Runs in VASP 6.6.1 with PBE gave the mean nearest-neighbour distance, density and density of states near the Fermi level of the 14 crystals of space group P-3m1 listed in the table. Unlike the other columns, the mean atomic mass followed directly from the formula. Calculations like these do not tell whether a crystal can be made. Some of the crystals listed exist only on paper.

| crystal | mean nearest-neighbour distance (Å) | mean atomic mass (u) | density (g/cm³) | DOS within 0.2 eV of the Fermi level (states/eV per atom) |
|---|---|---|---|---|
| MnCrBi2 | 2.87 | 131 | 9.245 | 0.5 |
| InTe2 | 3.03 | 123 | 6.586 | 0.6 |
| LaAl2Pb2 | 2.98 | 121 | 6.952 | 0.5 |
| SrCd2Sb2 | 3.02 | 111 | 5.875 | 0.0 |
| Y2NbTe2S | 2.79 | 93 | 6.381 | 0.8 |
| MgTl2C2 | 2.39 | 91 | 8.668 | 0.4 |
| In3Co2Ni | 2.71 | 87 | 9.280 | 0.5 |
| HfMoP2 | 2.52 | 84 | 8.678 | 0.4 |
| Hf2TiC2N | 2.25 | 74 | 10.620 | 0.2 |
| TaRu3N4 | 2.09 | 68 | 10.298 | 0.8 |
| FeNi5 | 2.49 | 58 | 8.776 | 1.4 |
| ZrNb2N3 | 2.22 | 53 | 7.920 | 0.4 |
| MgAg2SiO4 | 1.97 | 42 | 4.906 | 0.4 |
| TiAl2PbO6 | 1.93 | 41 | 5.806 | 0.4 |

A larger mean nearest-neighbour distance tended to go with a higher mean atomic mass in this table. SrCd2Sb2 and MnCrBi2 were one exception. Although SrCd2Sb2 had the larger mean nearest-neighbour distance (3.02 Å, against 2.87 Å for MnCrBi2), its mean atomic mass of 111 u was lower than the 131 u of MnCrBi2. The largest mean nearest-neighbour distance in the table was found for InTe2, at 3.03 Å. The smallest mean nearest-neighbour distance was that of TiAl2PbO6, at 1.93 Å.